The table below gives the surface energy and mean nearest-neighbour distance of 7 films with (10-10) faces that contain rhodium. All values were obtained from PET-OMat-S calculations carried out in UPET 0.3.1.

| crystal | crystal structure | film | surface energy (J/m²) | mean nearest-neighbour distance (Å) |
|---|---|---|---|---|
| RhTe2(10-10) | CdI2 type | 10.2 Å | 0.59 | 2.6115 |
| RhB(10-10) | NiAs type | 8.7 Å | 2.23 | 2.0784 |
| ThGaRh(10-10) | P-62m | 6.1 Å | 1.27 | 2.7067 |
| PtRh(10-10) | R-3m | 3.9 Å | 2.02 | 2.6302 |
| Co2Rh(10-10) | CdI2 type | 9.0 Å | 2.27 | 2.4333 |
| RhPb(10-10) | P6/mmm | 8.2 Å | 0.84 | 2.7664 |
| CoRh(10-10) | R-3m | 6.1 Å | 2.24 | 2.4930 |

A higher surface energy is, on the whole, accompanied by a smaller mean nearest-neighbour distance. The comparison of ThGaRh(10-10) with RhTe2(10-10) runs counter to this trend. Although ThGaRh(10-10) has the higher surface energy of the two (1.27 J/m² against 0.59 J/m²), its mean nearest-neighbour distance is larger (2.7067 Å against 2.6115 Å).